This page gives calculated minimum direct gaps for 11 crystals of three elements. The calculations were done in SIESTA at the PBEsol+D3 level. We relaxed the structures with HSE06 first and then ran the calculations on them. Keep in mind that the mean atomic mass is worked out from the formula alone.

```
crystal  structure  mean atomic mass (u)  minimum direct gap (eV)
BaGeF6        R-3m                  40.5                    5.788
MgSiO3        Cmcm                  20.1                    5.035
BaSnF6        R-3m                  46.3                    4.891
LaLuO3        Pnma                  72.4                    4.151
Ca2GeO4     I4/mmm                  31.0                    3.642
LaLuSe3       Pnma                 110.2                    1.769
MgSiAs2      I-42d                  50.6                    1.252
MgSiP2       I-42d                  28.6                    1.215
ZnSiAs2      I-42d                  60.8                    1.194
CdSnO3         R3c                  55.8                    0.723
MgZn2N2      P-3m1                  36.6                    0.373
```

The mean atomic mass and the minimum direct gap show no obvious trend against each other in this set. Of all crystals in the table, BaGeF6 has the largest minimum direct gap (5.788 eV) and MgZn2N2 the smallest minimum direct gap (0.373 eV).